The change in volume per atom and substitution energy of point defects in crystals that contain platinum

In this section we turn to 8 point defects in crystals that contain platinum, whose change in volume per atom and substitution energy were calculated with r2SCAN using the unnamed plane-wave code and are set out in the table below.

\begin{tabular}{lrrrr}
\hline
crystal & crystal structure & defect & change in volume (\%) & substitution energy (eV) \\
\hline
Pt2W & Immm & Nb-doped, cell of 27 atoms & 0.48 & -1.4 \\
CoPtO2 & R-3m & Li-doped, cell of 28 atoms & -0.88 & -0.6 \\
AlCuPt2 & P4/mmm & Ni-doped, cell of 32 atoms & -0.22 & 0.2 \\
Cs2PtI6 & Fm-3m & Fe-doped, cell of 36 atoms & -0.82 & 0.4 \\
LaPt3Si & P4mm & Ga-doped, cell of 30 atoms & 0.61 & 0.7 \\
LaGa2PtIr & Cmme & Zn-doped, cell of 30 atoms & 0.06 & 0.9 \\
LuScPt2Bi2 & R3m & Zn-doped, cell of 24 atoms & 1.23 & 3.4 \\
CoPtSi4 & R-3m & Al-doped, cell of 24 atoms & 4.47 & 3.4 \\
\hline
\end{tabular}

A tendency can be seen between the two properties, in that a larger change in volume per atom usually comes with a higher substitution energy. A departure from this tendency is seen for Nb-doped Pt2W and Fe-doped Cs2PtI6. Of the two, Nb-doped Pt2W has the larger change in volume per atom, 0.48 % compared with -0.82 %, whereas its substitution energy, -1.4 eV, is lower than the 0.4 eV of Fe-doped Cs2PtI6.